**Volume per atom, density, lattice parameter b and band gap across crystals of space group P1**

Below you'll find volume per atom, density, lattice parameter b and band gap for 9 crystals of space group P1. These are calculated values (vdW-DF-C09, run in SIESTA). These results don't settle whether all of the crystals can be made. Some are known only from calculations.

```
crystal,volume per atom (Å³),density (g/cm³),b (Å),band gap (eV)
Sr3CaZn2W2O12,12.3,6.73,5.5858,3.06
Si4Ge4SnPb3,26.9,5.89,7.4829,0.00
SrCa3Zn2W2O12,11.8,6.30,5.5919,3.11
Li2ZnGeTe2Se2,26.6,4.40,6.1339,1.24
Si4Ge4Sn3Pb,26.4,5.07,7.3145,0.00
ZnAg2GeTe2Se2,26.6,5.99,6.0064,0.41
GeSnS2,22.1,4.81,5.7201,0.67
ZrHf2SnO8,11.8,8.18,5.1460,3.14
ZnCu2GeTe2Se2,24.9,5.65,5.8484,0.00
```

Of all the crystals listed, Si4Ge4SnPb3 has the largest lattice parameter b and ZrHf2SnO8 the smallest lattice parameter b: 7.4829 Å and 5.1460 Å, respectively. Crystals with a larger lattice parameter b mostly have a larger volume per atom as well, though not in every case. Si4Ge4Sn3Pb and ZnAg2GeTe2Se2 go against it. The lattice parameter b of Si4Ge4Sn3Pb is larger than that of ZnAg2GeTe2Se2 (7.3145 Å and 6.0064 Å), but the volume per atom of Si4Ge4Sn3Pb is smaller: 26.4 Å³ compared with 26.6 Å³. Averaged over the 6 crystals that contain germanium, the lattice parameter b is 6.4177 Å, compared with 5.4412 Å for the others.